We start from a table of 8 films with (110) faces. For each one it gives the minimum direct gap and ionisation energy, as calculated with SCAN in GPAW. The crystal structures used here had been relaxed beforehand with r2SCAN.

| crystal | crystal structure | film | minimum direct gap (eV) | ionisation energy (eV) |
|---|---|---|---|---|
| SnPbTe2(110) | P4/mmm | 9.6 Å | 0.36 | 4.2 |
| GaSb(110) | zinc blende | 11.0 Å | 0.77 | 4.6 |
| AlAs(110) | zinc blende | 6.0 Å | 0.78 | 5.6 |
| Al2SbAs(110) | – | 9 Å, As at the surface | 1.25 | 5.2 |
| GeSnSe2(110) | Cmc2_1 | 12.5 Å | 1.26 | 4.9 |
| AlSb(110) | – | 9 Å, Sb at the surface | 1.53 | 5.1 |
| BeS(110) | zinc blende | 15.5 Å | 3.83 | 6.8 |
| Li2S(110) | antifluorite | 22.1 Å | 3.98 | 5.7 |

Crystals with a larger minimum direct gap mostly have a higher ionisation energy as well. Check GeSnSe2(110) and AlAs(110) for yourself. GeSnSe2(110) has the larger minimum direct gap (1.26 eV, against 0.78 eV for AlAs(110)), yet its ionisation energy (4.9 eV) is lower than that of AlAs(110) (5.6 eV). The highest ionisation energy in the table is that of BeS(110), at 6.8 eV. At the other end stands SnPbTe2(110), with 4.2 eV.